Table of density, elastic constant C44 and elastic constant C33 for crystals that contain potassium

Calculated values of density, elastic constant C44 and elastic constant C33 are given for 13 crystals that contain potassium. All calculations were carried out in VASP 6.6.1 at the PBEsol level.

| crystal | structure | density (g/cm³) | C44 (GPa) | C33 (GPa) |
|---|---|---|---|---|
| K2MgH4 | I4/mmm | 1.66 | 15 | 43.90 |
| K2PtH4 | I4/mmm | 3.69 | 9 | 35.71 |
| KLi2AsO4 | I-42m | 3.21 | 31 | 72.12 |
| KNbS2 | P6_3/mmc | 4.17 | 46 | 165.77 |
| K2PdCl4 | P4/mmm | 2.71 | 7 | 24.39 |
| K3I2Br | P4/mmm | 3.52 | 3 | 37.58 |
| KLaTe2 | R-3m | 4.77 | 17 | 37.23 |
| KSr2AsCl2 | P-6m2 | 3.23 | 10 | 54.08 |
| K2SrC2O6 | R-3m | 2.91 | 14 | 53.56 |
| KLaHfO4 | P4/nmm | 6.47 | 38 | 130.13 |
| KLiTe | P4/nmm | 3.30 | 11 | 31.63 |
| KC | I4_1/acd | 1.65 | 7 | 37.45 |
| KScO2 | R-3m | 3.57 | 49 | 205.15 |

The elastic constant C44 and the elastic constant C33 largely increase together: the higher the elastic constant C33, the higher the elastic constant C44 in most cases. An exception to this tendency is K3I2Br: its elastic constant C33 is higher than that of KLiTe (37.58 GPa against 31.63 GPa), yet its elastic constant C44 is lower (3 GPa against 11 GPa). An additional exception is observed when KSr2AsCl2 is compared with KLaTe2. The elastic constant C33 of KSr2AsCl2 is higher (54.08 GPa against 37.23 GPa), whereas its elastic constant C44 (10 GPa) is lower than that of KLaTe2 (17 GPa). When the table is divided into the 4 crystals that contain oxygen and the rest, mean values of the elastic constant C33 of 115.24 GPa and 51.97 GPa are found. The elastic constant C33 ranges from 24.39 GPa for K2PdCl4 to 205.15 GPa for KScO2.